This entry collects 11 point defects in crystals that contain titanium. For each one I list the distance to the site's neighbours, change in volume per atom and density of states near the Fermi level, calculated in the unnamed plane-wave code at the PBEsol level.

| crystal | crystal structure | defect | mean distance to neighbours (Å) | change in volume (%) | DOS within 0.4 eV of the Fermi level (states/eV per atom) |
|---|---|---|---|---|---|
| TiC | rock salt | Se-doped, cell of 54 atoms | 2.347 | 2.5 | 0.19 |
| TiNb2N3 | Cmcm | Bi-doped, cell of 24 atoms | 2.387 | 4.9 | 0.35 |
| Ti4TaAl2C3 | R3m | S-doped, cell of 40 atoms | 2.255 | 1.4 | 0.36 |
| ZrTiN2 | P2/m | 25% Hf | 2.243 | −0.3 | 0.37 |
| HfTiN2 | C2 | 16.7% Bi | 2.348 | 3.6 | 0.41 |
| TiGe2 | Fddd | Zn-doped, cell of 36 atoms | 2.752 | 0.1 | 0.42 |
| TiRu | CsCl type | 25% Mn | 2.616 | −2.4 | 0.46 |
| TiAlCo2 | Heusler | Ge-doped, cell of 32 atoms | 2.492 | 0.1 | 0.57 |
| Ti5Ge3 | P6_3/mcm | Mn-doped, cell of 32 atoms | 2.994 | −0.6 | 0.74 |
| Ti | P6/mmm | Nb-doped, cell of 48 atoms | 2.850 | 0.2 | 1.17 |
| TiCo3 | Cu3Au type | Ir-doped, cell of 32 atoms | 2.549 | 1.4 | 1.34 |

Crystals with a higher density of states near the Fermi level mostly have a larger distance to the site's neighbours as well, though not in every case. One exception is ZrTiN2 with 25% Hf: its density of states near the Fermi level is higher than that of Se-doped TiC (0.37 states/eV per atom against 0.19 states/eV per atom), yet its distance to the site's neighbours is smaller (2.243 Å against 2.347 Å).